The following table summarises the minimum direct gap and volume per atom obtained so far for 10 crystals of two elements. Every value comes from a calculation with vdW-DF2, run in SIESTA 5.4.2.

| crystal | structure | minimum direct gap (eV) | volume per atom (Å³) |
|---|---|---|---|
| CsCl | rock salt | 4.5 | 41.7 |
| MgO | zinc blende | 3.5 | 12.7 |
| CsF | rock salt | 5.4 | 28.2 |
| ScF3 | ReO3 type | 6.5 | 17.3 |
| K3Sb | P6_3/mmc | 0.3 | 44.2 |
| Zr8O13 | R-3 | 0.6 | 15.5 |
| YN | rock salt | 0.8 | 15.6 |
| NiO2 | Fd-3m | 1.1 | 11.2 |
| NiO2 | P6_3/mmc | 0.9 | 11.5 |
| Mg2Si | antifluorite | 1.7 | 22.3 |

Of all the entries, K3Sb shows the largest volume per atom, namely 44.2 Å³, and NiO2 (Fd-3m) the smallest, namely 11.2 Å³. Within this set, the minimum direct gap does not follow the volume per atom in any recognisable way.